For 21 films that contain magnesium, the electron affinity, ionisation energy and minimum direct gap were calculated with PBE, using GPAW 26.7.0, and are given below. The geometries used here came from an earlier relaxation with PBEsol.

| crystal | crystal structure | film | electron affinity (eV) | ionisation energy (eV) | minimum direct gap (eV) |
|---|---|---|---|---|---|
| Sr2MgH6(10-10) | P-3m1 | 4.7 Å | 1.3 | 2.45 | 1.2 |
| KMgAs(11-20) | P6_3mc | 8.9 Å | 1.9 | 2.50 | 0.6 |
| Li2MgPb(0001) | P6_3/mmc | 4.3 Å | 2.3 | 2.62 | 0.3 |
| CaMg2Sb2(0001) | – | 8 Å, Mg at the surface | 2.5 | 3.99 | 1.7 |
| K2MgH2F2(001) | I4/mmm | 13.3 Å | 0.8 | 4.27 | 3.7 |
| Mg3P2(11-20) | P-3m1 | 12.4 Å | 3.3 | 4.29 | 1.0 |
| MgSnO2(010) | P2_1/m | 7.0 Å | 2.9 | 4.58 | 1.7 |
| MgSiAs2(11-20) | – | 10 Å, As at the surface | 4.2 | 4.66 | 0.4 |
| Mg2OsH6(111) | Fm-3m | 15.3 Å | 1.8 | 5.16 | 3.3 |
| MgHg2Te2S(100) | Imm2 | 4.5 Å | 4.1 | 5.23 | 1.1 |
| MgBeO2(11-20) | P3m1 | 4.5 Å | 2.1 | 5.44 | 3.3 |
| MgZn2Te3(11-20) | P3m1 | 4.4 Å | 2.8 | 5.51 | 2.7 |
| MgSiN2(010) | Pna2_1 | 16.2 Å | 2.4 | 5.54 | 3.3 |
| Mg2Zn5Cd3O10(11-20) | – | 8 Å, Mg at the surface | 4.4 | 5.59 | 1.2 |
| Mg2Zn2Te3S(010) | Cm | 8.5 Å | 3.3 | 5.64 | 2.3 |
| Mg2ZnO3(10-10) | P-3m1 | 5.2 Å | 4.4 | 5.66 | 1.3 |
| Mg4TeSeS2(11-20) | P3m1 | 8.4 Å | 3.4 | 5.88 | 2.5 |
| MgCdSe2(110) | I-42d | 4.2 Å | 3.4 | 6.08 | 2.7 |
| MgCdSeS(11-20) | P3m1 | 6.3 Å | 3.7 | 6.19 | 2.5 |
| Mg2SnO4(010) | Pbam | 9.8 Å | 3.8 | 6.76 | 3.1 |
| Mg2Pt3O8(0001) | R-3m | 14.5 Å | 5.5 | 6.88 | 1.4 |

The ionisation energy tended to follow the electron affinity. Crystals whose electron affinity was larger generally showed a higher ionisation energy. MgSiAs2(11-20) and Mg2Zn2Te3S(010) went against this. With an electron affinity of 4.2 eV, MgSiAs2(11-20) exceeded Mg2Zn2Te3S(010), at 3.3 eV, yet the ionisation energy of MgSiAs2(11-20) was 4.66 eV and thus lower than the 5.64 eV of Mg2Zn2Te3S(010). The highest ionisation energy in the table, 6.88 eV, was found for Mg2Pt3O8(0001). The lowest, 2.45 eV, was found for Sr2MgH6(10-10). The 3 crystals that contain selenium had a mean ionisation energy of 6.05 eV, the others one of 4.82 eV.